## Values of mean nearest-neighbour distance and density for a set of crystals that contain indium

The table lists the mean nearest-neighbour distance and density of 7 crystals that contain indium, calculated with PBEsol in the unnamed plane-wave code. Do not count the mean atomic mass among the results. You can work it out from the formula.

```
crystal             mean atomic mass (u)  mean nearest-neighbour distance (Å)  density (g/cm³)
In2NiCuAgPd3 (Pm)                  97.38                                 2.69           10.682
In4CuPd (P4/mmm)                  104.87                                 2.72            8.323
Ga2InCuTe4 (I-42m)                103.53                                 2.64            5.611
In3As2N (Cmc2_1)                   84.72                                 2.33            6.113
In6Ni (P4/mmm)                    106.80                                 2.81            7.766
Cs2InTlF6 (Fm-3m)                  69.90                                 2.39            5.549
Al2Ga5InN8 (P-42m)                 39.34                                 1.93            5.633
```

A rough rule holds in this set. A larger mean nearest-neighbour distance tends to come with a higher mean atomic mass. Treat it as a tendency only. Not every pair follows the trend. For In2NiCuAgPd3 the mean nearest-neighbour distance is 2.69 Å and the mean atomic mass is 97.38 u. For Ga2InCuTe4 they are 2.64 Å and 103.53 u. So In2NiCuAgPd3 has the larger mean nearest-neighbour distance, but its mean atomic mass is lower. Start with the extremes. In6Ni has the largest mean nearest-neighbour distance in the table, at 2.81 Å. Al2Ga5InN8 has the smallest, at 1.93 Å.